Below you'll find 17 crystals of four elements with their mean nearest-neighbour distance and bulk modulus. These are calculated values. The method was PET-OMat-S, run in UPET.

```
crystal       structure  mean nearest-neighbour distance (Å)  bulk modulus (GPa)
V3Al3Bi2Sb           C2                                2.770                99.9
AlGa3Sb2P2   I2_12_12_1                                2.492                57.3
AlGaSbP            P3m1                                2.487                57.5
CoPt2RuSi8         P2/m                                2.376               149.4
LaLuIr6B4        P6/mmm                                2.372               242.3
HfNiRu2Si4           Pm                                2.369               160.0
Mg2Si2AsP3           C2                                2.350                67.1
ZrTiCo4Si4         C2/m                                2.344               173.4
Co2Ni2Si7Ge        Fmm2                                2.319               146.9
Cs4AuRhC4         P-3m1                                2.263                30.0
Al4SbAs2N            Pm                                2.227                70.1
Ti5TaSi2C4        P-3m1                                2.222               192.7
Sc2AlGa3N6         P2/m                                2.131               191.6
Si5Ge3PbC3           Pm                                2.090                72.0
Zn6WTeN8             Pm                                1.974               133.4
VMn2AlO6             R3                                1.908               158.2
Mg3SiGe2N6         P31c                                1.833               132.6
```

I see no clear relation between bulk modulus and mean nearest-neighbour distance in this table. For the 3 crystals that contain phosphorus, I get a mean bulk modulus of 60.6 GPa. The remaining ones give 139.5 GPa. Not all of these crystals are known to be makeable. Calculations of this kind cannot settle that. Some exist only on paper.